### Formation energy, volume per atom and entropy at 298 K of crystals of three elements

PBEsol calculations in VASP give the formation energy, volume per atom and entropy at 298 K of the 7 crystals of three elements listed here.

| crystal | structure | formation energy (eV/atom) | volume per atom (Å³) | entropy at 298 K (J/(K·mol of atoms)) |
|---|---|---|---|---|
| TaInO4 | P2/c | −2.443 | 12.11 | 20 |
| RuSiO4 | I4_1md | −1.911 | 9.08 | 12 |
| K2NiCl4 | P4/mmm | −1.406 | 27.84 | 37 |
| Zn4Se3S | P-43m | −0.696 | 21.58 | 34 |
| Ta4As3P | C2 | −0.692 | 16.67 | 29 |
| MgAuSn | half-Heusler | −0.481 | 22.01 | 39 |
| SrCaGa8 | Cmmm | −0.419 | 20.08 | 39 |

The formation energy mostly rises with the entropy at 298 K: a higher entropy at 298 K tends to mean a higher formation energy. Compare K2NiCl4 with Ta4As3P: entropy at 298 K 37 J/(K·mol of atoms) against 29 J/(K·mol of atoms), formation energy −1.406 eV/atom against −0.692 eV/atom. The entropy at 298 K of K2NiCl4 is higher, and still its formation energy is lower.